**Maximum gap near the Fermi level and defect formation energy across a set of selenium vacancies**

In the unnamed code, with PBE+D3(BJ), the maximum gap near the Fermi level and defect formation energy were calculated for 8 selenium vacancies, and the table reports the results.

```
crystal,crystal structure,defect,max. gap near the Fermi level (eV),defect formation energy (eV)
WSeS,Pm,"Se vacancy (site 3 of 4), cell of 23 atoms",0.6,3.0
Ga3InSe2S2,P3m1,"Se vacancy (site 2 of 2), cell of 31 atoms",0.4,2.9
HfSn2Se2S4,P3m1,"Se vacancy (next to 3 Sn), cell of 35 atoms",0.3,1.4
Hf3Se5S,Cm,"Se vacancy (site 1 of 5), cell of 26 atoms",0.9,3.5
Sb2Se3,Pnma,"Se vacancy (2-fold site), cell of 39 atoms",0.4,1.2
In8TeSe6S,Cm,"Se vacancy (site 2 of 6), cell of 31 atoms",0.3,2.4
PtSnSe2S2,Pm,"Se vacancy (next to 1 Pt and 2 Sn), cell of 23 atoms",0.5,1.4
WMoSe4,P-6m2,"Se vacancy (next to 3 W), cell of 23 atoms",0.6,3.2
```

Crystals with a larger maximum gap near the Fermi level mostly have a higher defect formation energy as well. Compare the Se vacancy in Sb2Se3 and the Se vacancy in In8TeSe6S. Although the maximum gap near the Fermi level of the Se vacancy in Sb2Se3 is larger (0.4 eV against 0.3 eV), its defect formation energy (1.2 eV) is lower than the 2.4 eV of the Se vacancy in In8TeSe6S.

The defects are neutral, and their energies are for atoms exchanged with the pure elements.